Crystals that contain gallium: effective electron mass, mean nearest-neighbour distance and minimum direct gap

This screening covers 10 crystals that contain gallium. For each crystal, the effective electron mass, mean nearest-neighbour distance and minimum direct gap were computed at the r2SCAN+D4 level using VASP.

```
crystal      structure  electron mass (mₑ)  mean nearest-neighbour distance (Å)  minimum direct gap (eV)
GaB3N4            Imm2                0.61                                1.501                      2.6
GaBN2            P-4m2                0.46                                1.706                      4.0
Ga2SeS             R3m                0.40                                2.393                      1.8
Al2Ga3P5           R3m                0.36                                2.354                      2.3
Al2Ga3N5           R3m                0.24                                1.909                      2.8
Ga4TeSeS2         P3m1                0.20                                2.428                      0.9
GaN        zinc blende                0.18                                1.945                      2.2
GaSb          wurtzite                0.12                                2.641                      0.4
Al2Ga3As5          R3m                0.09                                2.445                      1.4
GaAs          wurtzite                0.06                                2.442                      1.0
```

Minimum direct gap and mean nearest-neighbour distance tend to move in opposite directions. Where the minimum direct gap is larger, the mean nearest-neighbour distance is usually smaller. An example against the trend is Al2Ga3As5. Its minimum direct gap of 1.4 eV exceeds the 0.9 eV of Ga4TeSeS2. Its mean nearest-neighbour distance of 2.445 Å is nonetheless larger than that of Ga4TeSeS2, which is 2.428 Å.